A comparison of gap between filled and empty levels and defect formation energy across point defects in crystals that contain selenium

The following table gives calculated values of gap between filled and empty levels and defect formation energy for 7 point defects in crystals that contain selenium. All values were obtained with r2SCAN in VASP 6.6.1.

```
crystal      crystal structure                                                       defect  gap between filled and empty levels (eV)  defect formation energy (eV)
SnPb5Se2S4                Cmmm            Sn-on-Se antisite (site 1 of 2), cell of 24 atoms                                     0.000                          2.67
ZnCd3Te2Se2               P3m1  Cd-on-Se antisite (next to 1 Cd and 3 Zn), cell of 32 atoms                                     0.025                          3.47
Pb5Se2S3                  R-3m                             S interstitial, cell of 31 atoms                                     0.787                          1.28
Mg3Pb4Se4S3                R3m                   Pb vacancy (site 1 of 4), cell of 41 atoms                                     0.000                          1.92
Cd4Hg2Se5S                  Cm                             S interstitial, cell of 37 atoms                                     0.570                          1.34
ZnHgTeSe                  P3m1                            Hg interstitial, cell of 37 atoms                                     0.000                          1.67
Pb3SeS2                   C2/m             Se-on-S antisite (site 3 of 3), cell of 36 atoms                                     0.662                          0.00
```

In general, the defect formation energy decreases as the gap between filled and empty levels increases, although the correspondence is not strict. The Cd-on-Se antisite in ZnCd3Te2Se2 departs from this tendency. Its gap between filled and empty levels is larger than that of the Pb vacancy in Mg3Pb4Se4S3 (0.025 eV against 0.000 eV), yet its defect formation energy is higher (3.47 eV against 1.92 eV).

Defect energies are reported for neutral defects, with atoms exchanged against the pure elements.